Using PBEsol in VASP 6.6.1, the electronic permittivity and volume per atom were calculated for 7 crystals of space group Cmm2, and these values make up the table below.

| crystal | electronic relative permittivity | volume per atom (Å³) |
|---|---|---|
| Zn3PbSe2S2 | 8.33 | 23.2 |
| VCu3Se2S2 | 8.16 | 19.9 |
| NbCu3Se2S2 | 7.31 | 20.9 |
| Ta2MoO8 | 6.29 | 13.8 |
| Ti2GeSnO8 | 6.09 | 10.6 |
| Hf2TiSiO8 | 5.25 | 10.7 |
| Hf2SiGeO8 | 4.54 | 10.4 |

The two ends of the range of volume per atom are Zn3PbSe2S2, with the largest volume per atom of 23.2 Å³, and Hf2SiGeO8, with the smallest volume per atom of 10.4 Å³. Crystals with a larger volume per atom tend to have a higher electronic permittivity as well, although this is a general tendency and not a strict rule. Not all crystals fit this pattern, as the case of NbCu3Se2S2 and VCu3Se2S2 shows: the volume per atom of NbCu3Se2S2 is larger (20.9 Å³ against 19.9 Å³), while its electronic permittivity is lower (7.31 against 8.16). A mean volume per atom of 21.3 Å³ is found for the 3 crystals that contain sulfur, against 11.4 Å³ for all the others. With a volume per atom of 10.6 Å³, Ti2GeSnO8 is very close to Hf2SiGeO8 at 10.4 Å³, yet the electronic permittivity of Ti2GeSnO8 is 6.09 compared with 4.54 for Hf2SiGeO8.

However, such calculations say nothing about whether all of these crystals can be made, and some exist only as theoretical structures.